### Table of mean nearest-neighbour distance, effective electron mass, minimum direct gap and density for crystals of four elements

The table lists the mean nearest-neighbour distance, effective electron mass, minimum direct gap and density of 14 crystals of four elements. All values were calculated with r2SCAN in VASP 6.6.1.

```
crystal                mean nearest-neighbour distance (Å)  electron mass (mₑ)  minimum direct gap (eV)  density (g/cm³)
Al8In2Sb5P5 (Cm)                                      2.47                0.37                     0.75              3.9
Bi3AsTe5Se (Cm)                                       2.94                0.15                     0.75              7.0
Ge3Sb2Te3S3 (Cm)                                      2.56                0.17                     0.67              5.0
Sr2ZrHfO6 (C2/m)                                      2.16                0.62                     4.44              6.5
ZnAl4As4S (R3m)                                       2.40                0.34                     1.91              3.8
Si3Ge2SnN8 (C2)                                       1.77                0.32                     3.00              5.0
SrCaHf2O6 (Amm2)                                      2.15                0.56                     4.50              7.2
CdMoSiO6 (P312)                                       1.86                1.22                     2.46              5.4
ZnCd2HgTe4 (P3m1)                                     2.77                0.06                     0.66              6.2
YAlGa2N4 (C2/m)                                       2.07                0.38                     2.39              5.9
Na3SeO4F (I4/mcm)                                     1.99                0.62                     4.49              3.4
NaLaAsI (P4/mmm)                                      3.07                0.20                     0.51              4.8
BeCdSi2P4 (I-4)                                       2.27                0.34                     1.70              3.3
MgSiSbAs (I2_12_12_1)                                 2.50                0.19                     1.01              3.9
```

The effective electron mass and the minimum direct gap tend to rise together. A larger effective electron mass usually goes with a larger minimum direct gap. An exception is Al8In2Sb5P5. Its effective electron mass of 0.37 mₑ is larger than the 0.32 mₑ of Si3Ge2SnN8. Its minimum direct gap of 0.75 eV is smaller than the 3.00 eV of Si3Ge2SnN8.

This is not the only exception. For CdMoSiO6 and SrCaHf2O6, the effective electron mass is 1.22 mₑ and 0.56 mₑ, so CdMoSiO6 has the larger effective electron mass. The minimum direct gap is 2.46 eV for CdMoSiO6 and 4.50 eV for SrCaHf2O6, so the minimum direct gap of CdMoSiO6 is smaller. The effective electron mass ranges from 0.06 mₑ for ZnCd2HgTe4 to 1.22 mₑ for CdMoSiO6. A mean effective electron mass of 0.76 mₑ holds for the 4 crystals that contain oxygen. The other crystals have a mean effective electron mass of 0.25 mₑ.